Using PET-OMAD-S+D3(BJ) in UPET, we obtained the Young's modulus, longitudinal speed of sound, density and transverse speed of sound of 8 crystals that contain vanadium. The table shows them.

```
crystal       structure  Young's modulus (GPa)  longitudinal speed of sound (km/s)  density (g/cm³)  transverse speed of sound (km/s)
Na3LiVInO6           P1                  35.33                                 4.3            3.364                               2.0
Na2Li2VInO6          Cm                  34.65                                 4.3            3.235                               2.0
Na4VInO6             Cm                  55.36                                 4.8            3.425                               2.5
NaLi3VInO6           P1                  68.99                                 5.2            3.613                               2.7
Li2VBiO6             R3                 112.89                                 4.9            5.853                               2.8
Na4SrCaV8O24       P422                  68.77                                 5.1            3.219                               2.9
LuScV2O8          I-4m2                 146.58                                 6.6            5.193                               3.2
NaVSeS            P-6m2                 129.53                                 5.7            4.689                               3.4
```

A trend links the two properties. When the Young's modulus is higher, the density is usually higher as well. An exception is Na4SrCaV8O24. Its Young's modulus of 68.77 GPa is higher than the 35.33 GPa of Na3LiVInO6. Its density of 3.219 g/cm³ is lower than the 3.364 g/cm³ of Na3LiVInO6. The density is highest for Li2VBiO6, at 5.853 g/cm³, and lowest for Na4SrCaV8O24, at 3.219 g/cm³. For the 4 crystals that contain indium, the density averages 3.409 g/cm³. The remaining crystals average 4.739 g/cm³.